Table of shear modulus and lattice parameter a for crystals of space group Fm-3m that contain molybdenum

Below are calculated values of shear modulus and lattice parameter a for 7 crystals of space group Fm-3m that contain molybdenum. All calculations used r2SCAN in VASP.

```
crystal	shear modulus (GPa)	a (Å)
Ba2MnMoO6	67.87	8.187
Ba2WMoO6	92.16	8.153
Ba2TiMoO6	107.92	8.041
W3Mo	151.52	6.336
WMo3	135.47	6.319
AlMo3	68.51	6.261
V3Mo	31.53	6.050
```

The data give no clear link between the shear modulus and the lattice parameter a. The shear modulus is highest for W3Mo, at 151.52 GPa, and lowest for V3Mo, at 31.53 GPa.

Averaged over the 3 crystals that contain tungsten, the shear modulus is 126.38 GPa. Over the remaining crystals it is 68.96 GPa. The shear modulus of Ba2MnMoO6, 67.87 GPa, is close to that of AlMo3, 68.51 GPa. Their lattice parameters a differ clearly: 8.187 Å against 6.261 Å.